Crystals of space group P4/mmm: product of resistivity and mean free path, Drude plasma energy and formation energy

The values below are calculated with r2SCAN in the unnamed code and cover the product of resistivity and mean free path, Drude plasma energy and formation energy of 15 crystals of space group P4/mmm.

\begin{tabular}{lrrr}
\hline
crystal & resistivity × mean free path (×10⁻¹⁶ Ω m²) & Drude plasma energy (eV) & formation energy (eV/atom) \\
\hline
VWSi4 & 19.17 & 3.6 & -0.36 \\
TiWGe4 & 14.86 & 4.6 & -0.07 \\
Y2Sc2O & 13.93 & 3.3 & -1.24 \\
Sc3AlCu2 & 12.85 & 4.2 & -0.37 \\
Ta2PtW & 9.86 & 5.0 & -0.30 \\
NbW3 & 9.79 & 7.0 & -0.06 \\
TiAl3 & 9.64 & 5.3 & -0.18 \\
Ta2CuW & 9.49 & 4.8 & 0.04 \\
TiTaC2 & 9.40 & 6.4 & -0.96 \\
TiAl & 9.15 & 5.0 & -0.45 \\
TaCo2Ru & 7.26 & 5.0 & -0.10 \\
HfTiN2 & 6.34 & 7.9 & -1.89 \\
NbPtMo2 & 5.89 & 7.1 & -0.16 \\
NbRh & 5.79 & 7.7 & -0.45 \\
Ru2WMo & 4.57 & 8.7 & 0.08 \\
\hline
\end{tabular}

Ru2WMo has the highest formation energy in the table (0.08 eV/atom), and HfTiN2 has the lowest formation energy (-1.89 eV/atom). Across the table, the Drude plasma energy does not follow the formation energy in any clear way. The mean formation energy is -0.11 eV/atom among the 6 crystals that contain tungsten and -0.64 eV/atom among the others.